The table lists the mean nearest-neighbour distance and band gap of 7 crystals of space group R-3m, calculated with optPBE-vdW in VASP. Mean atomic masses come from the formulas, not from the calculations.

```
crystal  mean atomic mass (u)  mean nearest-neighbour distance (Å)  band gap (eV)
AlCuO2                  30.63                                 1.90            1.9
CdCN2                   38.11                                 1.53            2.3
GaCuO2                  41.32                                 1.92            0.8
CdSiN2                  42.13                                 1.82            0.0
CdGeN2                  53.26                                 1.89            0.0
AlSiTe                  60.89                                 2.52            1.1
CuAuO2                  73.13                                 1.92            0.0
```

The band gap and the mean atomic mass tend to move in opposite directions: a larger band gap usually goes with a lower mean atomic mass. AlSiTe and CdSiN2 go against this tendency. The band gap of AlSiTe is larger (1.1 eV against 0.0 eV), yet its mean atomic mass is higher: 60.89 u against 42.13 u.